# A table of density and mean nearest-neighbour distance for crystals of the WC type

We calculated the density and mean nearest-neighbour distance of 7 crystals of the WC type with TM, using VASP. The results are shown in the table below. The mean atomic mass is given for reference. It follows from the formula and is not something the calculations produce.

\begin{tabular}{lrrr}
\hline
crystal & mean atomic mass (u) & density (g/cm³) & mean nearest-neighbour distance (Å) \\
\hline
HfS & 105 & 10.43 & 2.5892 \\
TaN & 97 & 15.02 & 2.2269 \\
MoC & 54 & 8.72 & 2.1896 \\
VS & 42 & 5.31 & 2.3685 \\
TiS & 40 & 4.53 & 2.4683 \\
VN & 32 & 6.30 & 2.0588 \\
BP & 21 & 3.47 & 2.1563 \\
\hline
\end{tabular}

There is a tendency in the table: where the mean atomic mass is higher, the density is usually higher as well. It is a tendency, not a strict law, so some crystals may not follow it. One exception is given by HfS and TaN, with values of mean atomic mass of 105 u and 97 u and values of density of 10.43 g/cm³ and 15.02 g/cm³. Here the crystal with the higher mean atomic mass, HfS, has the lower density. Although the atoms in HfS are heavier than those in TaN, HfS is still the less dense of the two. This follows from density being the mean atomic mass divided by the volume per atom: in HfS each atom takes up 16.8 Å³, compared with 10.8 Å³. The density spans a range from 3.47 g/cm³ for BP up to 15.02 g/cm³ for TaN. These are the lowest and highest values in the table.